**Elastic constant C12 and volume per atom of crystals of space group Fm-3m**

For 15 crystals of space group Fm-3m, the table gives the elastic constant C12 and volume per atom as calculated in UPET at the PET-OMAD-S level.

| crystal | C12 (GPa) | volume per atom (Å³) |
|---|---|---|
| Rb2SnI6 | 9.65 | 41.666 |
| K2InAgBr6 | 18.01 | 31.683 |
| K2SeBr6 | 11.06 | 30.777 |
| Cs2AlInCl6 | 11.93 | 29.750 |
| Ba2LaSbS6 | 27.56 | 27.206 |
| Na3Sb | 19.78 | 25.857 |
| AuSn3 | 70.19 | 23.700 |
| LaAg3 | 65.75 | 22.237 |
| Sr2CuWS6 | 74.41 | 20.642 |
| NaAsF6 | 5.76 | 17.143 |
| Rb2NaInF6 | 20.80 | 16.463 |
| LiPd7 | 153.76 | 14.231 |
| WMoO6 | 44.99 | 13.711 |
| Ba2TiSnO6 | 96.60 | 13.288 |
| Zr8C7N | 88.59 | 12.601 |

Compared pair by pair, the crystal whose elastic constant C12 is higher usually has the smaller volume per atom. Ba2LaSbS6 and NaAsF6 go against this tendency. Ba2LaSbS6 has the higher elastic constant C12 (27.56 GPa against 5.76 GPa), yet its volume per atom is larger: 27.206 Å³ against 17.143 Å³.